### Results for crystals that contain bromine: effective electron mass and transverse speed of sound

We calculate the effective electron mass and transverse speed of sound of 10 crystals that contain bromine with PBEsol, using VASP 6.6.1, and collect the results in the table below.

```json
[
  {"crystal": "CsGeBrCl2 (P4/mmm)", "electron mass (mₑ)": 0.070, "transverse speed of sound (km/s)": 2.00},
  {"crystal": "CuAg3Br4 (P-43m)", "electron mass (mₑ)": 0.134, "transverse speed of sound (km/s)": 1.00},
  {"crystal": "KAgBr2 (P4/mmm)", "electron mass (mₑ)": 0.233, "transverse speed of sound (km/s)": 1.48},
  {"crystal": "Rb4IBr3 (Pm-3m)", "electron mass (mₑ)": 0.359, "transverse speed of sound (km/s)": 1.36},
  {"crystal": "CsK3Br4 (Pm-3m)", "electron mass (mₑ)": 0.382, "transverse speed of sound (km/s)": 1.52},
  {"crystal": "Cs3BrCl2 (P-3m1)", "electron mass (mₑ)": 0.387, "transverse speed of sound (km/s)": 1.51},
  {"crystal": "Li4BrN (R-3m)", "electron mass (mₑ)": 0.393, "transverse speed of sound (km/s)": 3.36},
  {"crystal": "K2PtI2Br2 (Cmmm)", "electron mass (mₑ)": 0.492, "transverse speed of sound (km/s)": 1.16},
  {"crystal": "K2PtI3Br (Amm2)", "electron mass (mₑ)": 0.548, "transverse speed of sound (km/s)": 1.12},
  {"crystal": "Cs2NaYBr6 (Fm-3m)", "electron mass (mₑ)": 1.184, "transverse speed of sound (km/s)": 1.52}
]
```

The effective electron mass is largest for Cs2NaYBr6, at 1.184 mₑ, and smallest for CsGeBrCl2, at 0.070 mₑ. Comparing the effective electron mass with the transverse speed of sound, we see no consistent pattern. Cs3BrCl2 and Li4BrN have nearly the same effective electron mass (0.387 mₑ and 0.393 mₑ), but clearly different values of the transverse speed of sound (1.51 km/s and 3.36 km/s).